Table of defect formation energy, outward shift of the neighbours and maximum shift of a host atom, point defects in crystals that contain oxygen

For 12 point defects in crystals that contain oxygen, the defect formation energy, outward shift of the neighbours and maximum shift of a host atom were calculated with PET-OMAD-S using UPET 0.3.1. The results are collected in the following table.

| crystal | crystal structure | defect | defect formation energy (eV) | mean outward shift of neighbours (Å) | max. shift of a host atom (Å) |
|---|---|---|---|---|---|
| In2CdSnO4 | Pmm2 | Sn-on-Cd antisite, cell of 32 atoms | 0.0 | -0.20 | 0.3 |
| CuO | P4_2/mmc | O vacancy, cell of 31 atoms | 0.7 | -0.14 | 0.1 |
| SnSO | P2_13 | S vacancy, cell of 23 atoms | 0.9 | -0.06 | 0.3 |
| Ta2NbVO10 | Pm | Nb-on-Ta antisite (site 1 of 2), cell of 28 atoms | 0.6 | 0.00 | 0.0 |
| Ta2O5 | Cmmm | O vacancy (site 1 of 3), cell of 27 atoms | 2.1 | 0.02 | 0.1 |
| HfWO4 | P4/mmm | Hf-on-W antisite, cell of 24 atoms | -5.9 | 0.04 | 0.0 |
| Sr3Ir2O7 | Ccce | Sr vacancy (8-fold site), cell of 47 atoms | 5.7 | 0.11 | 0.4 |
| MgZnCdO3 | P3m1 | Cd-on-Mg antisite, cell of 24 atoms | 3.9 | 0.11 | 0.1 |
| NbWO4 | Cmmm | W vacancy, cell of 23 atoms | 1.1 | 0.17 | 0.3 |
| Ca2CuBr2O2 | – | Ca vacancy, sheet, cell of 27 atoms | 6.2 | 0.19 | 0.2 |
| WO3 | P2_1/c | O vacancy (site 6 of 6), cell of 31 atoms | 1.2 | 0.20 | 0.4 |
| BaPbSO6 | F-43m | Ba vacancy, cell of 35 atoms | 7.4 | 0.23 | 0.5 |

Of the crystals in the table, the Ba vacancy in BaPbSO6 has the largest outward shift of the neighbours (0.23 Å) and the Sn-on-Cd antisite in In2CdSnO4 the smallest (-0.20 Å). In most cases, a crystal with a higher defect formation energy also has a larger outward shift of the neighbours. Comparing the O vacancy in CuO with the Hf-on-W antisite in HfWO4 gives a counterexample. The defect formation energy is higher for the O vacancy in CuO (0.7 eV against -5.9 eV), while the outward shift of the neighbours is smaller (-0.14 Å against 0.04 Å). Only neutral defects are considered, and the pure elements serve as the reservoir for the atoms exchanged.